# Ionisation energy, electron affinity, minimum direct gap and effective hole mass for a set of single layers

We calculated the ionisation energy, electron affinity, minimum direct gap and effective hole mass of 10 single layers with MS2. The runs were done in GPAW. The table shows the results.

```
crystal   ionisation energy (eV)  electron affinity (eV)  minimum direct gap (eV)  hole mass (mₑ)
PbS                        4.521                   2.720                     1.80           0.174
WTe2                       4.837                   3.600                     1.24           0.407
Sc2Te2Se                   5.639                   4.677                     1.47           0.221
GeI2                       5.992                   3.652                     2.73           0.817
SnI2                       5.998                   3.774                     2.58           0.950
GaSe                       6.044                   3.537                     2.59           3.211
HfSeS                      6.061                   5.041                     1.82           0.220
CdI2                       6.559                   3.697                     3.05           0.791
ZrS2                       6.769                   5.229                     2.05           0.291
SnS2                       7.064                   5.002                     2.31           0.480
```

Crystals with a larger minimum direct gap mostly have a larger effective hole mass. HfSeS is an exception. Its minimum direct gap is larger than that of WTe2 (1.82 eV against 1.24 eV). But its effective hole mass is smaller: 0.220 mₑ against 0.407 mₑ. Among the crystals, 3 contain iodine. On average, their minimum direct gap is 2.79 eV. The remaining crystals average 1.90 eV. The minimum direct gap ranges from 1.24 eV for WTe2 to 3.05 eV for CdI2. Compare SnI2 (minimum direct gap 2.58 eV) with GaSe (minimum direct gap 2.59 eV). The minimum direct gap is nearly the same. The effective hole mass is not: 0.950 mₑ against 3.211 mₑ.